Here we have 12 crystals of four elements, and for each of them the mean nearest-neighbour distance, longitudinal speed of sound and shear modulus as calculated with SevenNet-l3i5. The calculations were run in SevenNet.

```
crystal     structure  mean nearest-neighbour distance (Å)  longitudinal speed of sound (km/s)  shear modulus (GPa)
RbLaHf2S6      P4/mmm                                 2.67                                4.90                34.87
La2SeSO        Pmn2_1                                 2.61                                4.02                21.56
MgTiInC         P-6m2                                 2.41                                4.67                28.36
Al6GaBP8        F-43m                                 2.24                                7.73                47.44
KLiTa2O6        Fm-3m                                 2.16                                7.14               107.09
Sr2RuBiO6        C2/m                                 2.13                                5.01                29.84
LuY5Ta2O14       C2/m                                 2.10                                5.87                70.49
HfTiCr2N4        P2/m                                 2.09                                5.39                52.02
CsLiMoO4        F-43m                                 2.06                                3.84                10.96
MgCdW2O8           P2                                 1.93                                5.14                48.26
BaPbSO5            Cm                                 1.82                                3.06                12.56
ScGaP2O8          P-4                                 1.61                                4.00                14.09
```

No crystal in the table exceeds KLiTa2O6 in shear modulus, which reaches 107.09 GPa there, and none falls below CsLiMoO4, at 10.96 GPa. There is a tendency here: where the longitudinal speed of sound is higher, the shear modulus is mostly higher as well. One exception is Al6GaBP8 compared with LuY5Ta2O14. Although the longitudinal speed of sound of Al6GaBP8 is higher, at 7.73 km/s against 5.87 km/s, its shear modulus of 47.44 GPa is lower than the 70.49 GPa of LuY5Ta2O14.